# Films with (010) faces and their calculated electron affinity, ionisation energy and band gap

The table below lists the electron affinity, ionisation energy and band gap of 7 films with (010) faces, all calculated with revPBE in GPAW 26.7.0. Each structure entered these calculations after a prior relaxation with PBE.

| crystal | crystal structure | film | electron affinity (eV) | ionisation energy (eV) | band gap (eV) |
|---|---|---|---|---|---|
| Si2GeSn3(010) | Imm2 | 4.3 Å, H-capped | 3.619 | 4.3 | 0.722 |
| SnS(010) | Pnma | 6.0 Å | 4.142 | 5.0 | 0.882 |
| AlIn3P4(010) | Cm | 10.3 Å | 3.954 | 5.2 | 1.231 |
| Sb4Te5Se(010) | C2/m | 4.2 Å | 3.173 | 4.6 | 1.440 |
| Zr2HfO6(010) | – | 8 Å, Hf at the surface | 1.754 | 3.7 | 1.947 |
| ZrO2(010) | – | 8 Å, Zr at the surface | 1.542 | 3.5 | 1.995 |
| AlGa2N3(010) | Imm2 | 19.1 Å | 3.633 | 5.7 | 2.092 |

The ionisation energy and the electron affinity tend to rise together: where the ionisation energy is higher, the electron affinity is mostly larger too. AlGa2N3(010) and SnS(010) go against this: AlGa2N3(010) has the higher ionisation energy of the two (5.7 eV against 5.0 eV), yet its electron affinity is smaller (3.633 eV against 4.142 eV).